The table lists the density of states near the Fermi level and distance to the site's neighbours of 9 point defects in crystals that contain indium, calculated with HSEsol in the unnamed plane-wave code.

```
crystal    crystal structure                      defect  DOS within 0.4 eV of the Fermi level (states/eV per atom)  mean distance to neighbours (Å)
In2Ag                 I4/mcm  Au-doped, cell of 24 atoms                                                        0.3                           2.8980
InNi               CsCl type  Al-doped, cell of 32 atoms                                                        0.3                           2.5436
In                    I4/mmm                    12.5% Gd                                                        0.4                           3.2814
In2Pt           antifluorite  Al-doped, cell of 24 atoms                                                        0.3                           2.8365
In8As5N3               I-4m2  Te-doped, cell of 32 atoms                                                        0.1                           2.7507
ScInPdPt               F-43m  Tl-doped, cell of 32 atoms                                                        0.4                           2.8538
InP                rock salt  Cl-doped, cell of 32 atoms                                                        0.3                           2.8541
In3Au4Sn3               P3m1  Ag-doped, cell of 30 atoms                                                        0.3                           2.8308
Ca2In8Ag              P4/mmm  Ge-doped, cell of 44 atoms                                                        0.4                           3.2423
```

Crystals with larger distances to the site's neighbours mostly have higher densities of states near the Fermi level as well. Au-doped In2Ag and Tl-doped ScInPdPt go against this. Au-doped In2Ag has the larger distance to the site's neighbours (2.8980 Å against 2.8538 Å), yet its density of states near the Fermi level, 0.3 states/eV per atom, is lower than that of Tl-doped ScInPdPt, 0.4 states/eV per atom. The largest distance to the site's neighbours belongs to In with 12.5% Gd with 3.2814 Å, the smallest distance to the site's neighbours to Al-doped InNi with 2.5436 Å.